### Calculated electron affinity, band gap and effective hole mass for a set of single layers

For 6 single layers, the electron affinity, band gap and effective hole mass given here were obtained from calculations with PBEsol, performed in VASP.

| crystal | electron affinity (eV) | band gap (eV) | hole mass (mₑ) |
|---|---|---|---|
| NiH2O2 | 1.372 | 0.787 | 1.1 |
| WO2 | 4.959 | 1.433 | 0.8 |
| W2MoTe4Se2 | 3.591 | 1.285 | 0.5 |
| Hf2SnS6 | 5.474 | 1.021 | 0.4 |
| Al2PBr | 4.348 | 0.457 | 0.3 |
| Zr8TeSe3S12 | 5.296 | 0.440 | 0.2 |

Of all the entries, WO2 shows the largest band gap (1.433 eV), while Zr8TeSe3S12 shows the smallest band gap (0.440 eV). The table shows a tendency for the effective hole mass to increase along with the band gap, such that crystals with a larger band gap mostly have a larger effective hole mass. A counterexample is provided by W2MoTe4Se2 and NiH2O2. With a band gap of 1.285 eV, W2MoTe4Se2 exceeds the 0.787 eV of NiH2O2 in this respect, yet its effective hole mass is smaller: 0.5 mₑ, as opposed to 1.1 mₑ for NiH2O2.